# Calculated entropy at 298 K, transverse speed of sound and Poisson's ratio for crystals of three elements

Using VASP 6.6.1 at the PBEsol level, we computed the entropy at 298 K, transverse speed of sound and Poisson's ratio of 11 crystals of three elements. The table collects these results.

```
crystal	entropy at 298 K (J/(K·mol of atoms))	transverse speed of sound (km/s)	Poisson's ratio
CdHg2Te3 (I-4m2)	51	1.39	0.35
YInAu2 (Heusler)	49	1.48	0.39
KNaSe (half-Heusler)	42	1.78	0.33
Zn2TeS (P-4m2)	36	2.33	0.30
NaSrP (P-62m)	34	3.11	0.20
TaPtSi (Pnma)	33	2.36	0.35
Ca3PbS4 (Pm-3m)	32	3.03	0.25
PdPtAs4 (P2_1/c)	30	2.86	0.27
Ca3MgS4 (Pm-3m)	29	4.04	0.23
MgGeO3 (R-3)	14	4.50	0.26
Ti3NbH8 (Pm-3m)	10	1.39	0.47
```

Compare the transverse speed of sound with the Poisson's ratio: where the first is higher, the second is usually lower. A counterexample is found in MgGeO3 and NaSrP: 4.50 km/s against 3.11 km/s in transverse speed of sound, so MgGeO3 has the higher transverse speed of sound, but 0.26 against 0.20 in Poisson's ratio, so its Poisson's ratio is higher.